## Comparison of crystals of space group I4/mcm by mean nearest-neighbour distance, extinction coefficient at 193 nm and refractive index at 193 nm

The table lists the mean nearest-neighbour distance, extinction coefficient at 193 nm and refractive index at 193 nm of 6 crystals of space group I4/mcm, calculated with PBEsol in VASP.

```
crystal	mean nearest-neighbour distance (Å)	extinction coefficient at 193 nm	refractive index at 193 nm
AlInTe2	2.8216	2.4	1.0
AgGaS2	2.3831	2.1	2.2
GaInS2	2.4444	2.0	1.8
SrMoO3	2.1383	0.8	2.0
SrSnO3	2.1622	0.7	2.5
CaMoO3	2.0730	0.4	2.1
```

Ordered by mean nearest-neighbour distance, the crystals fall roughly into the same order of extinction coefficient at 193 nm. Compared with AgGaS2, GaInS2 has a larger mean nearest-neighbour distance (2.4444 Å against 2.3831 Å) but a lower extinction coefficient at 193 nm (2.0 against 2.1), contrary to the trend. The smallest mean nearest-neighbour distance, 2.0730 Å, belongs to CaMoO3, and the largest, 2.8216 Å, to AlInTe2.